# Crystals of space group R-3: effective electron mass and mean nearest-neighbour distance

PBEsol calculations in VASP give the effective electron mass and mean nearest-neighbour distance of the 16 crystals of space group R-3 listed here.

```
crystal,electron mass (mₑ),mean nearest-neighbour distance (Å)
CuBiC2O6,1.5,1.4974
Lu4Ti3O12,1.3,1.9860
Mg2TiSiO6,1.9,1.8626
Al3GaO6,0.4,1.8699
Sr2ScBiO6,0.6,2.1695
VAgO3,2.3,1.8653
CsAsF6,0.9,1.9321
WSe3O12,0.5,1.8174
ScAlIn2O6,0.3,1.9761
Ge3SnO8,0.2,1.9104
TiZnCl6,1.6,2.3493
Li8PbO6,0.7,1.9299
In6MoO12,0.3,2.0210
NaAuC2N2,0.2,1.5256
Hf2ZnHgO6,0.4,2.0414
LiNbS3,0.8,2.3679
```

- The mean nearest-neighbour distance ranges from 1.4974 Å for CuBiC2O6 to 2.3679 Å for LiNbS3.
- The effective electron mass does not follow the mean nearest-neighbour distance in any clear way here.
- Similar mean nearest-neighbour distance does not mean similar effective electron mass: Al3GaO6 and VAgO3 have 1.8699 Å and 1.8653 Å, but 0.4 mₑ and 2.3 mₑ.

These results say nothing about whether every crystal listed can be made. Some of them exist only on paper.